The effective electron mass and minimum direct gap of crystals that contain oxygen from calculation

The effective electron mass and minimum direct gap reported here for 13 crystals that contain oxygen are calculated values. I obtained them with LDA, as implemented in CP2K, and list them in the table. Before these calculations, I had relaxed all structures with PBEsol. Unlike the other columns, the mean atomic mass is not a result of the calculations but is fixed by the formula. I note that such calculations cannot tell whether each of these crystals can actually be made, and some exist only as hypothetical structures.

```
crystal,structure,electron mass (mₑ),minimum direct gap (eV),mean atomic mass (u)
ScBO3,R-3c,1.400,4.148,21
LaP3O8,Cm,1.465,4.564,30
ZrTi3O8,C222,0.602,2.128,30
Mg3CdO4,Pm,0.274,1.570,31
AlInO3,R-3c,0.282,2.062,38
ScInO3,Cc,0.396,2.406,42
Ga3InO6,Cm,0.209,1.768,42
Rb3As5O9,P31m,0.622,2.892,46
Y2GaInO6,P-6m2,0.374,2.591,46
LaY3O6,Cm,0.928,4.113,50
SiGeAs2O,Cc,0.340,0.978,53
La3AlO6,R32,0.498,3.549,54
YScBi2O6,R3,0.959,2.576,65
```

- At 1.465 mₑ, the effective electron mass of LaP3O8 is the largest in the table. The smallest effective electron mass, 0.209 mₑ, belongs to Ga3InO6.
- I observe a general tendency for the minimum direct gap to be larger in crystals whose effective electron mass is larger, with some exceptions.
- This does not hold for ZrTi3O8 and Y2GaInO6. Although ZrTi3O8 has the larger effective electron mass (0.602 mₑ against 0.374 mₑ), its minimum direct gap (2.128 eV) is smaller than that of Y2GaInO6 (2.591 eV).
- The mean effective electron mass is 0.315 mₑ among the 4 crystals that contain indium and 0.788 mₑ among those that do not.